## Calculated density and volume per atom for crystals of two elements

We ran TPSS calculations in VASP 6.6.1 for 9 crystals of two elements. The table shows the resulting density and volume per atom. The mean atomic mass is not a calculated result. It follows from the formula.

| crystal | structure | density (g/cm³) | volume per atom (Å³) | mean atomic mass (u) |
|---|---|---|---|---|
| AuPd | Fd-3m | 15.5 | 16.26 | 152 |
| LaGa2 | P6/mmm | 6.6 | 23.51 | 93 |
| Hf3N4 | Fd-3m | 10.6 | 13.26 | 84 |
| ZrN | NiAs type | 7.2 | 12.10 | 53 |
| YSb | rock salt | 5.9 | 29.69 | 105 |
| RuSb2 | Pnnm | 8.9 | 21.39 | 115 |
| PbS2 | I4/mcm | 6.4 | 23.61 | 90 |
| In7Sn | P-6m2 | 7.2 | 26.51 | 115 |
| LaP | rock salt | 5.1 | 27.70 | 85 |

The density ranges from 5.1 g/cm³ for LaP to 15.5 g/cm³ for AuPd. A higher density mostly goes with a smaller volume per atom here. AuPd and ZrN go against this tendency. AuPd has the higher density (15.5 g/cm³ against 7.2 g/cm³), but its volume per atom is larger (16.26 Å³ against 12.10 Å³). Why is AuPd denser than ZrN when it has more volume per atom? Its atoms are heavier on average. The mean atomic mass is 152 u for AuPd and 53 u for ZrN. Since density is mass over volume per atom, that is the full explanation.